**Volumes per atom for crystals that contain tellurium: calculated values**

The table below gives the volumes per atom of 11 crystals that contain tellurium, as calculated with MACE-MPA-0 in MACE. The mean atomic mass is listed for reference. It follows from the formula and is not a result of the calculations.

| crystal | structure | mean atomic mass (u) | volume per atom (Å³) |
|---|---|---|---|
| SnPb3Te4 | P4/mmm | 156.34 | 34.76 |
| Sn4Pb6Te6SeS3 | C2 | 132.94 | 31.58 |
| Rh3Te4 | C2/m | 117.02 | 22.74 |
| Zr2Te3 | R-3 | 113.05 | 28.71 |
| InAgTeSe | Cc | 107.32 | 32.01 |
| SnPTe3 | P2_1/c | 106.50 | 32.73 |
| CaCu2GeTe4 | I-4 | 93.77 | 31.58 |
| Ga2TeSe | Fmmm | 86.50 | 26.68 |
| Ga2GeTe | R3m | 84.92 | 26.98 |
| Zn4TeSe2O | P-42m | 70.38 | 21.26 |
| RbTe2O6 | Fd-3m | 48.52 | 16.26 |

The mean atomic mass and the volume per atom broadly rise together: the crystals with a higher mean atomic mass mostly have a larger volume per atom. Against this tendency, Rh3Te4 has a higher mean atomic mass than CaCu2GeTe4 (117.02 u against 93.77 u) and still a smaller volume per atom (22.74 Å³ against 31.58 Å³). Another case of this kind is given by Sn4Pb6Te6SeS3 and SnPTe3. The mean atomic mass of Sn4Pb6Te6SeS3 is higher, at 132.94 u against 106.50 u, but the volume per atom of Sn4Pb6Te6SeS3 is smaller, with 31.58 Å³ compared with 32.73 Å³ for SnPTe3.